Calculated volume per atom, bulk modulus and transverse speed of sound of crystals of space group P3m1

The table lists the volume per atom, bulk modulus and transverse speed of sound of 13 crystals of space group P3m1. We calculate all values with PET-MAD-S 1.6 in UPET.

<table>
<tr><th>crystal</th><th>volume per atom (Å³)</th><th>bulk modulus (GPa)</th><th>transverse speed of sound (km/s)</th></tr>
<tr><td>AlGaB2N4</td><td>8.395</td><td>260.0</td><td>5.71</td></tr>
<tr><td>Ti3VAl2N2</td><td>12.716</td><td>139.9</td><td>5.06</td></tr>
<tr><td>Si5Ge6Sn</td><td>22.529</td><td>72.6</td><td>3.13</td></tr>
<tr><td>Y3Al2InN6</td><td>15.060</td><td>136.2</td><td>3.13</td></tr>
<tr><td>GaInB2Sb2P2</td><td>20.432</td><td>82.4</td><td>3.08</td></tr>
<tr><td>Al3In3Sb5As</td><td>31.000</td><td>48.6</td><td>2.21</td></tr>
<tr><td>InBSb2</td><td>25.537</td><td>53.8</td><td>2.16</td></tr>
<tr><td>ZnCdSe2</td><td>25.701</td><td>53.0</td><td>1.95</td></tr>
<tr><td>Zn5HgTe5S</td><td>28.076</td><td>48.1</td><td>1.93</td></tr>
<tr><td>La2Au2GeSn</td><td>25.387</td><td>67.1</td><td>1.81</td></tr>
<tr><td>Zn2CdHg3S6</td><td>23.691</td><td>60.8</td><td>1.72</td></tr>
<tr><td>CdHgTeS</td><td>30.294</td><td>46.2</td><td>1.42</td></tr>
<tr><td>Cd2HgTe3</td><td>35.308</td><td>37.6</td><td>1.17</td></tr>
</table>

The highest bulk modulus belongs to AlGaB2N4 (260.0 GPa) and the lowest bulk modulus to Cd2HgTe3 (37.6 GPa). The bulk modulus and the volume per atom run in opposite directions: where the bulk modulus is higher, the volume per atom is usually smaller. The trend does not hold for Al3In3Sb5As and Zn5HgTe5S. Although the bulk modulus of Al3In3Sb5As is higher (48.6 GPa against 48.1 GPa), its volume per atom is larger (31.000 Å³ against 28.076 Å³). Averaged over the 3 crystals that contain nitrogen, the bulk modulus is 178.7 GPa. The other crystals give a mean of 57.0 GPa.